A table of formation energy and volume per atom for crystals of space group P-62m

Each row of the table is one of 8 crystals of space group P-62m, and the columns give the formation energy and volume per atom. These numbers were not measured but calculated, with AM05 in SIESTA.

| crystal | formation energy (eV/atom) | volume per atom (Å³) |
|---|---|---|
| Ni2Si | -0.6704 | 10.5 |
| Y3H5C | -0.2585 | 12.4 |
| NaO | -1.1146 | 12.7 |
| Y3CF5 | -2.9866 | 14.3 |
| Pt2Si | -0.7036 | 14.3 |
| LiS | -0.9260 | 17.1 |
| InAg5 | -0.0492 | 17.3 |
| KS | -1.0304 | 30.8 |

Of all the crystals in the table, KS has the largest volume per atom, at 30.8 Å³, and Ni2Si has the smallest volume per atom, at 10.5 Å³. The volume per atom and the formation energy show no clear connection in these results.